The table lists the distance to the site's neighbours, change in volume per atom and substitution energy of 9 indium-doped crystals that contain tin. All values were calculated with PET-MAD-S 1.6 in UPET.

| crystal | crystal structure | defect | mean distance to neighbours (Å) | change in volume (%) | substitution energy (eV) |
|---|---|---|---|---|---|
| SiSnC2 | R3m | In-doped, cell of 28 atoms | 2.26 | 3.0 | 2.0 |
| Si7Sn | P-43m | In-doped, cell of 32 atoms | 2.58 | 1.9 | 0.6 |
| Cu3AuSn4 | P2/m | In-doped, cell of 32 atoms | 2.77 | -0.1 | -0.1 |
| BeSnAs2 | R3m | In-doped, cell of 28 atoms | 2.61 | -0.2 | -0.2 |
| Li3Ag3Sn2 | Pmm2 | In-doped, cell of 32 atoms | 2.96 | -0.2 | 0.1 |
| GeSn | R-3m | In-doped, cell of 28 atoms | 2.68 | -0.4 | 0.0 |
| Cs2SnI6 | Fm-3m | In-doped, cell of 36 atoms | 2.94 | -0.4 | -0.1 |
| Ta6SnPb | Pm-3 | In-doped, cell of 32 atoms | 2.94 | -0.4 | -0.6 |
| CdSnO3 | R-3 | In-doped, cell of 40 atoms | 2.23 | -0.5 | -1.0 |

The change in volume per atom and the substitution energy tend to rise together. Some crystals do not follow this. In-doped BeSnAs2 has a larger change in volume per atom than In-doped GeSn, at -0.2 % against -0.4 %. Yet its substitution energy is lower, at -0.2 eV against 0.0 eV. In-doped SiSnC2 has the highest substitution energy in the table, at 2.0 eV. In-doped CdSnO3 has the lowest, at -1.0 eV.

All defects here carry no charge. Atoms are exchanged with the pure elements in computing their energies.